Computed maximum atomic spin moment and maximum gap near the Fermi level, phosphorus-doped crystals

This table holds maximum atomic spin moment and maximum gap near the Fermi level of 6 phosphorus-doped crystals, all worked out by calculation in SIESTA with PBEsol. Crystal structures were relaxed with PBE before these calculations.

| crystal | crystal structure | defect | max. spin moment of an atom (μB) | max. gap near the Fermi level (eV) |
|---|---|---|---|---|
| MnCd2S3 | P3m1 | P-doped, cell of 24 atoms | 4.6 | 0.572 |
| La5YO9 | R3 | P-doped, cell of 30 atoms | 0.5 | 2.369 |
| MgZnO2 | R3m | P-doped, +3% biaxial strain in the (0001) plane, cell of 28 atoms | 0.6 | 0.684 |
| SnSiO4 | C222_1 | P-doped, cell of 24 atoms | 0.8 | 1.153 |
| Al2O3 | R-3c | P-doped, cell of 40 atoms | 0.6 | 2.417 |
| CaS | R-3m | P-doped, +1.2% biaxial strain in the (111) plane, cell of 32 atoms | 0.6 | 1.656 |

On the whole, the maximum gap near the Fermi level is smaller where the maximum atomic spin moment is larger. P-doped SnSiO4 goes against this. Its maximum atomic spin moment is larger than that of P-doped MgZnO2 (0.8 μB against 0.6 μB), yet its maximum gap near the Fermi level is larger (1.153 eV against 0.684 eV).